Elastic constant C44, Young's modulus, Poisson's ratio and longitudinal speed of sound of crystals that contain oxygen

Using MACE 0.3.16 at the MACE-MPA-0 level, the elastic constant C44, Young's modulus, Poisson's ratio and longitudinal speed of sound were computed for 11 crystals that contain oxygen, and the table below reports them.

| crystal | structure | C44 (GPa) | Young's modulus (GPa) | Poisson's ratio | longitudinal speed of sound (km/s) |
|---|---|---|---|---|---|
| MgTiO3 | cubic perovskite | 56.72 | 194.2 | 0.3116 | 8.79 |
| TiMn2SnO6 | R3 | 60.81 | 170.9 | 0.3251 | 6.92 |
| Zr4Zn3SnO12 | Im-3 | 50.66 | 172.0 | 0.3338 | 6.70 |
| Cd4SiGeO8 | I-4 | 34.22 | 43.9 | 0.4141 | 4.40 |
| TiAl2PbO6 | P4/mmm | 79.19 | 217.4 | 0.2856 | 6.60 |
| BaNb2O6 | P-31m | 29.86 | 91.4 | 0.3153 | 5.22 |
| MgHfB2O6 | R-3 | 59.96 | 194.8 | 0.2554 | 6.68 |
| CaRu2O6 | P-31m | 23.11 | 78.1 | 0.3079 | 4.78 |
| HfTaPb2O6 | Fm-3m | 46.89 | 161.5 | 0.3299 | 4.82 |
| LaInTeO | R3m | 14.37 | 51.6 | 0.3393 | 3.60 |
| Ba2SnPbO6 | Fm-3m | 60.76 | 170.2 | 0.2636 | 5.31 |

The two properties tend to move together: where the longitudinal speed of sound is higher, the Young's modulus is usually higher too. The comparison between TiMn2SnO6 and TiAl2PbO6 departs from this pattern, since TiMn2SnO6 has the higher longitudinal speed of sound, 6.92 km/s against 6.60 km/s, while its Young's modulus is lower, 170.9 GPa against 217.4 GPa.